## Crystals of space group R3m that contain antimony and their volume per atom and maximum zone-centre phonon frequency without LO shift

We use UPET 0.3.1 with PET-MAD-S 1.6 to calculate the volume per atom and maximum zone-centre phonon frequency without LO shift of 14 crystals of space group R3m that contain antimony. The table shows the results. Whether all of these crystals can be made is a question these calculations do not answer, and some of them exist only on paper.

\begin{tabular}{lrr}
\hline
crystal & volume per atom (Å³) & max. phonon at Γ, no LO shift (cm⁻¹) \\
\hline
Al4Sb3As & 27.8 & 354.9 \\
Ga2SbP & 24.4 & 344.4 \\
ZnSiSbP & 23.3 & 330.5 \\
LaCuSbCl & 37.2 & 301.7 \\
Ga4InSb3As2 & 27.6 & 254.2 \\
AlGa3SbP5 & 22.1 & 452.5 \\
Tl3SbTe3 & 37.2 & 153.9 \\
In2SbP & 30.1 & 296.6 \\
In5Sb3AsP & 31.7 & 301.1 \\
In4Sb2AsP & 30.8 & 301.7 \\
GaInSb2 & 32.0 & 204.1 \\
Al5Sb3P2 & 25.7 & 424.9 \\
Ga4Sb2PN & 22.1 & 593.9 \\
Al2SbP & 24.8 & 409.0 \\
\hline
\end{tabular}

The maximum zone-centre phonon frequency without LO shift ranges from 153.9 cm⁻¹ for Tl3SbTe3 up to 593.9 cm⁻¹ for Ga4Sb2PN. Most crystals follow one pattern here: the larger the volume per atom, the lower the maximum zone-centre phonon frequency without LO shift. Compared with Ga4InSb3As2, LaCuSbCl goes against the trend. It has a larger volume per atom, 37.2 Å³ instead of 27.6 Å³, and still its maximum zone-centre phonon frequency without LO shift of 301.7 cm⁻¹ is higher than the 254.2 cm⁻¹ of Ga4InSb3As2. The series Al2SbP 409.0 cm⁻¹, Ga2SbP 344.4 cm⁻¹, In2SbP 296.6 cm⁻¹ replaces one element by the next one down its group, and each step lowers the maximum zone-centre phonon frequency without LO shift.